**Crystals that contain antimony: volume per atom and formation energy**

This table lists volume per atom and formation energy for 19 crystals that contain antimony. All values were calculated with PBEsol in the unnamed code.

<table>
<tr><th>crystal</th><th>structure</th><th>volume per atom (Å³)</th><th>formation energy (eV/atom)</th></tr>
<tr><td>Cd2Pb2Sb3P</td><td>C2</td><td>33.2</td><td>0.126</td></tr>
<tr><td>GaIn3Sb2N2</td><td>Pm</td><td>22.2</td><td>0.094</td></tr>
<tr><td>Ni4Sn2BiSb</td><td>I4/mmm</td><td>17.9</td><td>0.084</td></tr>
<tr><td>Ga2BSb2As</td><td>P3m1</td><td>22.9</td><td>0.077</td></tr>
<tr><td>Sn2Sb</td><td>P2</td><td>27.3</td><td>0.006</td></tr>
<tr><td>In2Cu2SnSb</td><td>P-4m2</td><td>21.4</td><td>0.004</td></tr>
<tr><td>In4Sb3As</td><td>Amm2</td><td>33.0</td><td>-0.089</td></tr>
<tr><td>AlGa2InSb4</td><td>Amm2</td><td>30.2</td><td>-0.094</td></tr>
<tr><td>TaSb2</td><td>I4/mcm</td><td>21.5</td><td>-0.114</td></tr>
<tr><td>In6SbAsP4</td><td>C222</td><td>27.2</td><td>-0.160</td></tr>
<tr><td>Al2Ga2Sb3As</td><td>R3m</td><td>27.2</td><td>-0.164</td></tr>
<tr><td>Ga7Sb4As3</td><td>Cm</td><td>25.9</td><td>-0.183</td></tr>
<tr><td>Ga5Sb2As3</td><td>Imm2</td><td>24.9</td><td>-0.218</td></tr>
<tr><td>Ga3SbAsP</td><td>P3m1</td><td>23.7</td><td>-0.227</td></tr>
<tr><td>CdSnSbBr</td><td>Pmmn</td><td>27.3</td><td>-0.258</td></tr>
<tr><td>Al3SbAsP</td><td>Cm</td><td>23.9</td><td>-0.349</td></tr>
<tr><td>La2CdNiSb4</td><td>P-4m2</td><td>25.0</td><td>-0.713</td></tr>
<tr><td>Li2YSbTe4</td><td>P2/m</td><td>27.5</td><td>-0.872</td></tr>
<tr><td>Gd4BiSbN4</td><td>P4/mmm</td><td>20.5</td><td>-0.928</td></tr>
</table>

In this table, volume per atom and formation energy show no clear relation. The volume per atom ranges from 17.9 Å³ for Ni4Sn2BiSb to 33.2 Å³ for Cd2Pb2Sb3P.